For 9 films that contain caesium, the table gives the mean nearest-neighbour distance and minimum direct gap as calculated with r2SCAN in VASP.

\begin{tabular}{lrrrr}
\hline
crystal & crystal structure & film & mean nearest-neighbour distance (Å) & minimum direct gap (eV) \\
\hline
CsReO4(001) & I4\_1/amd & 14.7 Å & 1.9640 & 4.54 \\
Cs2PtC2(11-20) & P-3m1 & 8.6 Å & 2.1545 & 0.91 \\
CsO(010) & Immm & 9.5 Å & 2.2051 & 1.62 \\
Cs2S3(100) & Cmc2\_1 & 7.6 Å & 2.6162 & 2.06 \\
Cs2SnCl6(110) & Fm-3m & 11.0 Å & 2.7085 & 3.22 \\
Cs2PtBr6(110) & Fm-3m & 7.8 Å & 2.7569 & 1.89 \\
Cs2ZrI6(111) & Fm-3m & 13.3 Å & 3.1394 & 2.25 \\
CsI3(001) & Pnma & 10.1 Å & 3.1514 & 2.18 \\
Cs2Te3(110) & Cmc2\_1 & 13.7 Å & 3.1993 & 1.03 \\
\hline
\end{tabular}

Knowing the minimum direct gap of a crystal here says little about its mean nearest-neighbour distance. CsReO4(001) has the largest minimum direct gap in the table (4.54 eV), and Cs2PtC2(11-20) has the smallest minimum direct gap (0.91 eV).